Crystals of the CsCl type: bulk modulus, mean nearest-neighbour distance and Poisson's ratio

For 12 crystals of the CsCl type, the bulk modulus, mean nearest-neighbour distance and Poisson's ratio were calculated with CHGNet 0.3.0. The calculations were done in the chgnet package. The table shows the results.

\begin{tabular}{lrrr}
\hline
crystal & bulk modulus (GPa) & mean nearest-neighbour distance (Å) & Poisson's ratio \\
\hline
LaZn & 44 & 3.2538 & 0.42 \\
AlNi & 159 & 2.4996 & 0.43 \\
AlRh & 147 & 2.6025 & 0.36 \\
MgSc & 32 & 3.0994 & 0.39 \\
ZnCu & 97 & 2.5624 & 0.43 \\
LiPb & 32 & 3.0828 & 0.44 \\
ZnAg & 84 & 2.7577 & 0.47 \\
HfRu & 206 & 2.8119 & 0.45 \\
YAu & 77 & 3.1284 & 0.45 \\
ZrZn & 81 & 2.8893 & 0.45 \\
ScAg & 63 & 2.9824 & 0.46 \\
ZnAu & 102 & 2.7663 & 0.48 \\
\hline
\end{tabular}

Crystals with a higher bulk modulus tend to have a smaller mean nearest-neighbour distance. This is a general trend and not a strict rule. One exception can be seen when HfRu is compared with ZnCu. HfRu has the higher bulk modulus, 206 GPa against 97 GPa. But its mean nearest-neighbour distance is larger, 2.8119 Å against 2.5624 Å. YAu and LiPb also do not follow the tendency. Of the two, YAu has the higher bulk modulus, 77 GPa compared with 32 GPa. Its mean nearest-neighbour distance, however, is larger. It is 3.1284 Å for YAu and 3.0828 Å for LiPb. LaZn has a mean nearest-neighbour distance of 3.2538 Å. This is the largest mean nearest-neighbour distance in the table. AlNi has the smallest mean nearest-neighbour distance, at 2.4996 Å. The crystals ZnCu 2.5624 Å, ZnAg 2.7577 Å, ZnAu 2.7663 Å differ in only one element. This element moves down the group, and the mean nearest-neighbour distance increases each time.